### A table of density, lattice parameter a and formation energy for crystals of space group Pm-3

For this part of the report we calculated the density, lattice parameter a and formation energy of 11 crystals of space group Pm-3 using HSE06 in the unnamed code, and the results are collected in the table.

| crystal | density (g/cm³) | a (Å) | formation energy (eV/atom) |
|---|---|---|---|
| V6GeSn | 7.4 | 4.8186 | -0.2736 |
| Ta6RhIr | 17.0 | 5.1332 | -0.5225 |
| V6SiSn | 6.8 | 4.7894 | -0.3176 |
| V6AlSn | 6.6 | 4.8327 | -0.1731 |
| V6SnSb | 7.7 | 4.8933 | -0.2636 |
| Nb6CoRh | 9.1 | 5.0824 | -0.1256 |
| RhIrW6 | 18.9 | 4.9712 | 0.0603 |
| V6CoRh | 7.7 | 4.6576 | -0.2450 |
| Ta6AlNi | 14.5 | 5.1224 | -0.0645 |
| V6SnPb | 8.7 | 4.9367 | -0.0045 |
| RhIrMo6 | 12.0 | 4.9350 | -0.0018 |

Ta6RhIr comes out with the largest lattice parameter a in the table, 5.1332 Å, while V6CoRh has the smallest, 4.6576 Å. Crystals with a higher density mostly also have a larger lattice parameter a. This does not hold for V6CoRh and V6AlSn, though: the density of V6CoRh is higher (7.7 g/cm³ compared with 6.6 g/cm³), yet its lattice parameter a is smaller than that of V6AlSn (4.6576 Å compared with 4.8327 Å). For the 6 crystals in the table that contain vanadium, the mean lattice parameter a comes to 4.8214 Å. For all the others it is 5.0488 Å.